We have now completed LDA calculations in SIESTA 5.4.2 for 7 sheets that contain selenium, and the table below gives the resulting effective hole mass, effective electron mass and minimum direct gap for each of them.

| crystal | form | hole mass (mₑ) | electron mass (mₑ) | minimum direct gap (eV) |
|---|---|---|---|---|
| HfSeS | 2 layers | 0.2 | 0.358 | 1.3 |
| PtSnSe2S2 | 3 layers | 0.5 | 1.125 | 0.9 |
| Sc2TeSe2 | single layer | 0.2 | 0.673 | 1.3 |
| HfPtSe3S | single layer | 0.4 | 0.406 | 0.7 |
| WSe2 | 4 layers | 0.7 | 0.497 | 1.6 |
| Ga2SeS | 2 layers | 2.7 | 0.159 | 1.8 |
| MoSe2 | single layer | 0.7 | 0.608 | 1.6 |

The minimum direct gap ranges from 0.7 eV for HfPtSe3S up to 1.8 eV for Ga2SeS. As the minimum direct gap becomes larger, the effective hole mass generally becomes larger as well, though a few crystals may depart from this pattern. Against this trend, HfSeS combines a larger minimum direct gap than PtSnSe2S2 (1.3 eV versus 0.9 eV) with an effective hole mass that is smaller (0.2 mₑ versus 0.5 mₑ).